Table of elastic constant C44 and formation energy for crystals of space group R3m that contain carbon

This table covers 8 crystals of space group R3m that contain carbon. Its columns hold the elastic constant C44 and formation energy, which we obtain from MACE-MPA-0 calculations in MACE.

\begin{tabular}{lrr}
\hline
crystal & C44 (GPa) & formation energy (eV/atom) \\
\hline
Ti7VC4 & 47.6 & -0.64 \\
NbSi4C5 & 81.7 & -0.13 \\
TaAlSiC & 11.2 & -0.17 \\
HfTaVC2 & 65.8 & -0.52 \\
WGeC2 & 61.0 & 0.47 \\
LaScCO & 57.9 & -1.67 \\
CaPCN & 2.1 & -0.46 \\
TaAlWC & 29.7 & -0.23 \\
\hline
\end{tabular}

Across the table, the formation energy and the elastic constant C44 vary without a clear pattern between them. We find the highest formation energy for WGeC2, at 0.47 eV/atom, and the lowest formation energy for LaScCO, at −1.67 eV/atom.